Listed below are the Fermi velocity and density of states near the Fermi level of 12 elemental crystals. All values are calculated, with SCAN as the method and GPAW as the program. The structures used here were relaxed beforehand with PBE.

```
crystal,structure,mean Fermi velocity (×10⁵ m/s),DOS within 0.2 eV of the Fermi level (states/eV per atom)
Rh,fcc,6.268,1.257
Ru,fcc,6.902,1.048
Ti,hcp,3.109,0.930
Fe,bcc,3.933,0.915
K,fcc,8.552,0.730
K,bcc,8.850,0.705
Mo,bcc,8.318,0.554
W,bcc,8.775,0.404
Al,hcp,15.615,0.401
Cu,hcp,10.065,0.320
Au,bcc,14.294,0.282
Ag,hcp,13.640,0.282
```

The highest Fermi velocity in the table belongs to Al (15.615 ×10⁵ m/s), the lowest to Ti (3.109 ×10⁵ m/s). On the whole, Fermi velocity and density of states near the Fermi level move in opposite directions across the table, although individual crystals depart from this. One departure from the trend concerns Rh and Ti. With a Fermi velocity of 6.268 ×10⁵ m/s, Rh lies above Ti at 3.109 ×10⁵ m/s, but its density of states near the Fermi level, 1.257 states/eV per atom, is higher than that of Ti, 0.930 states/eV per atom.